## Calculated minimum direct gaps of crystals that contain arsenic

The following values of minimum direct gaps for 15 crystals that contain arsenic are calculated, not measured. The calculations used optB86b-vdW as implemented in VASP 6.6.1. The crystal structures were relaxed beforehand with r2SCAN. The mean atomic mass is not a calculated result but follows directly from the formula.

```
crystal            minimum direct gap (eV)  mean atomic mass (u)
Al3As2P (Cmc2_1)                     2.004                    44
B3Sb2As (Imm2)                       1.271                    58
Ga3AlAs4 (I-42m)                     0.774                    67
B6AsN5 (Cm)                          1.280                    17
Al3Ga5As8 (Cm)                       0.785                    64
Al5GaAs6 (P3m1)                      1.291                    55
Ga3AlAs4 (R3m)                       0.621                    67
AlGa2As3 (P3m1)                      0.714                    65
Al6Sb2AsP3 (P3m1)                    0.638                    48
Al3In2As3P2 (R3m)                    0.902                    60
Ga3As2P (Cmc2_1)                     0.847                    65
AlGa2SbAs2 (Imm2)                    0.381                    73
AlIn2As2P (Imm2)                     0.501                    73
Al2In3As5 (R3m)                      0.177                    77
Al2BAsP2 (I-4m2)                     0.882                    34
```

Al3As2P has the largest minimum direct gap in the table, at 2.004 eV, while Al2In3As5 has the smallest, at 0.177 eV. On the whole, the mean atomic mass tends to be lower where the minimum direct gap is larger.

The tendency does not hold for Ga3As2P and Al6Sb2AsP3. Although Ga3As2P has a larger minimum direct gap (0.847 eV, against 0.638 eV for Al6Sb2AsP3), its mean atomic mass of 65 u is higher than the 48 u of Al6Sb2AsP3. Comparing Al5GaAs6 with Al2BAsP2 gives a further exception. Although the minimum direct gap is larger for Al5GaAs6 (1.291 eV) than for Al2BAsP2 (0.882 eV), the mean atomic mass of Al5GaAs6 (55 u) is higher than that of Al2BAsP2 (34 u). With nearly identical minimum direct gap (1.280 eV for B6AsN5, 1.291 eV for Al5GaAs6), the two crystals still show a clear difference in mean atomic mass: 17 u and 55 u respectively. The 3 crystals that contain indium have a mean minimum direct gap of 0.527 eV. For the remainder the mean is 0.957 eV.